## Surface energy and work function for a set of films with (010) faces

Here we give the surface energy and work function of 14 films with (010) faces. The values come from r2SCAN calculations in GPAW.

```
crystal          crystal structure    film  surface energy (J/m²)  work function (eV)
TaNbP2(010)                   Imm2  10.0 Å                    2.8                4.75
WMo2C3(010)                     Cm   8.7 Å                    3.7                4.40
W5Mo(010)                     Cmmm   6.7 Å                    3.5                4.90
Cu2GeSe3(010)                 Imm2  17.5 Å                    0.3                4.81
ZrTiSi4(010)                   P-1  15.1 Å                    1.7                3.80
NiPdGe2(010)                Pmc2_1  18.0 Å                    1.6                4.26
Rb2Pd3Se4(010)                Fddd   8.5 Å                    0.8                4.48
W2Si3Ge(010)                  Amm2   9.1 Å                    2.2                4.36
HfTiSiGe(010)               P2_1/m   7.4 Å                    1.7                3.78
Ta5NbC3N3(010)                Amm2   9.1 Å                    3.4                4.38
Ti2SiGe(010)                  C2/m   9.1 Å                    1.6                4.14
CoNiSi2(010)                Pmn2_1   5.2 Å                    2.8                5.05
TaNb3O8(010)                  Cmmm  10.4 Å                    1.1                3.71
GaIn2Sb2As(010)               Imm2   5.7 Å                    0.3                5.05
```

Compare WMo2C3(010) with W2Si3Ge(010). Their work function is close, 4.40 eV and 4.36 eV. But the surface energy is 3.7 J/m² for WMo2C3(010) and 2.2 J/m² for W2Si3Ge(010). Knowing the work function of a crystal here does not tell us much about its surface energy. The work function averages 3.91 eV over the 3 crystals that contain titanium. Over the other crystals it averages 4.56 eV.